## Calculated density of states near the Fermi level, volume per atom and band gap of crystals that contain oxygen

The following values of the density of states near the Fermi level, volume per atom and band gap refer to 14 crystals that contain oxygen and were obtained from PBE calculations performed with Quantum ESPRESSO 7.5. The mean atomic mass in the table is not a result of the calculations but follows directly from the chemical formula.

| crystal | structure | mean atomic mass (u) | DOS within 0.2 eV of the Fermi level (states/eV per atom) | volume per atom (Å³) | band gap (eV) |
|---|---|---|---|---|---|
| Na2NbAuO4 | P-6m2 | 49.98 | 0.2 | 15.511 | 0.000 |
| Y2TiAlO6 | P4/mmm | 34.87 | 0.3 | 11.048 | 0.000 |
| GaCuO2 | P3m1 | 41.32 | 0.4 | 12.467 | 0.000 |
| WMoCO | P3m1 | 76.95 | 0.4 | 12.280 | 0.000 |
| Mn3Co2O5 | R-3m | 36.27 | 1.0 | 10.153 | 0.000 |
| La2TiRuO6 | P4/mmm | 52.28 | 0.3 | 12.459 | 0.000 |
| V3CrO6 | R3 | 30.08 | 1.0 | 9.919 | 0.000 |
| BaZnCd2O4 | P4/mmm | 61.44 | 0.1 | 15.847 | 0.000 |
| LaTi2BiO6 | R32 | 53.96 | 0.4 | 12.434 | 0.000 |
| CaIrO3 | Cmcm | 56.06 | 0.5 | 11.629 | 0.000 |
| NbRuPb2O6 | I4/m | 70.44 | 0.3 | 13.043 | 0.000 |
| Sr2TiMoO6 | I4/m | 41.51 | 0.3 | 12.498 | 0.000 |
| MgCrO3 | cubic perovskite | 24.86 | 0.7 | 10.347 | 0.000 |
| TaCdO3 | cubic perovskite | 68.27 | 0.4 | 13.040 | 0.000 |

A tendency can be seen for the density of states near the Fermi level to be lower in those crystals whose volume per atom is larger. GaCuO2 and Y2TiAlO6 illustrate that the relation is not strict: GaCuO2 has the larger volume per atom of the two (12.467 Å³ against 11.048 Å³), yet the higher density of states near the Fermi level (0.4 states/eV per atom against 0.3 states/eV per atom). The largest volume per atom in the table belongs to BaZnCd2O4 (15.847 Å³), the smallest to V3CrO6 (9.919 Å³). It is generally the case that PBE slightly overestimates volumes and therefore slightly underestimates densities.